## The substitution energy and density of states near the Fermi level of point defects in crystals that contain copper

The table below lists the substitution energy and density of states near the Fermi level of 16 point defects in crystals that contain copper. I calculated all values with PBEsol in the unnamed code.

| crystal | crystal structure | defect | substitution energy (eV) | DOS within 0.4 eV of the Fermi level (states/eV per atom) |
|---|---|---|---|---|
| CaCuO2 | P4/mmm | In-doped, cell of 32 atoms | -0.371 | 0.151 |
| CuSn2Sb3 | Cc | Ga-doped, cell of 36 atoms | -0.286 | 0.191 |
| CdCu2SnTe2Se2 | Fmm2 | Zn-doped, cell of 32 atoms | -0.277 | 0.215 |
| LaCuO3 | R-3c | Ag-doped, cell of 40 atoms | 1.934 | 0.263 |
| CuAg5Sn2 | Pm | Li-doped, cell of 32 atoms | -0.760 | 0.268 |
| CuAu | P4/mmm | Zn-doped, cell of 32 atoms | -0.378 | 0.291 |
| Cu2Sb | P4/nmm | Ge-doped, cell of 24 atoms | 0.178 | 0.295 |
| Al2CuRu | P4/mmm | Sn-doped, cell of 32 atoms | 1.298 | 0.302 |
| Al5FeCu4 | P4/mmm | Ni-doped, cell of 40 atoms | -0.315 | 0.313 |
| Cu4Pd | C2/m | Ni-doped, cell of 30 atoms | 0.429 | 0.356 |
| Cu3Sn | P6_3/mmc | Fe-doped, cell of 24 atoms | 1.146 | 0.361 |
| Al2Ni3Cu3 | P-4m2 | Au-doped, cell of 32 atoms | 0.526 | 0.381 |
| Cu3SbSe4 | I-42m | Sn-doped, cell of 32 atoms | -0.896 | 0.386 |
| Cu3SbS4 | I-42m | Ti-doped, cell of 32 atoms | -3.071 | 0.398 |
| Cu3AsSe4 | I-42m | I-doped, cell of 32 atoms | 0.187 | 0.436 |
| Ti2Cu | I4/mmm | Co-doped, cell of 27 atoms | -0.403 | 0.738 |

Of all the crystals here, Co-doped Ti2Cu has the highest density of states near the Fermi level (0.738 states/eV per atom), while In-doped CaCuO2 has the lowest (0.151 states/eV per atom). The substitution energy and the density of states near the Fermi level do not appear to be related in any clear way here.

The defect energies assume that atoms are exchanged with the pure elements, and the defects carry no charge.